# Results for films with (110) faces: electron affinity and band gap

The table below lists electron affinity and band gap for 11 films with (110) faces, all calculated with PBE in Quantum ESPRESSO. The crystal structures had been relaxed beforehand with PBEsol.

| crystal | crystal structure | film | electron affinity (eV) | band gap (eV) |
|---|---|---|---|---|
| CaYAsS(110) | P4/mmm | 11.4 Å | 3.62 | 0.3 |
| ZnSnAs2(110) | I-42d | 8.3 Å | 4.39 | 0.5 |
| TiSnS4(110) | – | 8 Å, S at the surface | 5.46 | 0.6 |
| CdO(110) | zinc blende | 7.2 Å | 5.06 | 0.6 |
| SiGe(110) | zinc blende | 17.7 Å, H-capped | 3.60 | 0.8 |
| BaO(110) | rock salt | 5.9 Å | 1.57 | 0.9 |
| SiC(110) | zinc blende | 12.3 Å, H-capped | 3.27 | 1.8 |
| Ba2PtH6(110) | Cmce | 10.9 Å | 1.63 | 2.1 |
| Na2Te(110) | antifluorite | 10.2 Å | 2.54 | 2.1 |
| ZnS(110) | zinc blende | 3.8 Å | 3.19 | 2.9 |
| RbBr(110) | rock salt | 14.5 Å | 1.64 | 3.8 |

Sorting by band gap mostly sorts by electron affinity in reverse: crystals with a larger band gap generally show a smaller electron affinity. ZnS(110) goes against this: its band gap is larger than that of BaO(110) (2.9 eV against 0.9 eV), yet its electron affinity is larger (3.19 eV against 1.57 eV).